Point defects in crystals that contain silicon: outward shift of the neighbours, maximum shift of a host atom and defect formation energy

Below are the outward shift of the neighbours, maximum shift of a host atom and defect formation energy of 9 point defects in crystals that contain silicon. They were calculated with PET-MAD-S 1.6. The program was UPET.

| crystal | crystal structure | defect | mean outward shift of neighbours (Å) | max. shift of a host atom (Å) | defect formation energy (eV) |
|---|---|---|---|---|---|
| Co3Ni2Si10 | R-3m | Si vacancy (site 2 of 5), cell of 44 atoms | -0.007 | 0.067 | 2.04 |
| YRu2Si2 | I4/mmm | Ru vacancy, cell of 24 atoms | -0.081 | 0.104 | 2.54 |
| HfTiSi4 | Amm2 | Ti vacancy, cell of 29 atoms | -0.093 | 0.169 | 3.21 |
| TaSi4C5 | P3m1 | Si-on-Ta antisite, cell of 40 atoms | -0.152 | 0.174 | -0.41 |
| SiC | P6_3mc | C-on-Si antisite (site 2 of 2), cell of 32 atoms | -0.170 | 0.202 | 4.64 |
| NbSiC2 | P3m1 | C vacancy (site 4 of 6), cell of 47 atoms | -0.191 | 0.202 | 0.69 |
| WSiGe | Cm | Si vacancy (next to 5 Ge and 5 W), cell of 35 atoms | -0.043 | 0.240 | 1.20 |
| SiSn | Cm | Sn vacancy (site 3 of 4), cell of 31 atoms | -0.509 | 0.598 | 1.37 |
| Si4GeC2 | R3m | Si vacancy (site 7 of 8), cell of 41 atoms | 0.448 | 1.516 | 2.82 |

Sorting these crystals by defect formation energy gives no clear pattern in the outward shift of the neighbours.

All defects here carry no charge. The energies refer to exchanging atoms with the pure elements.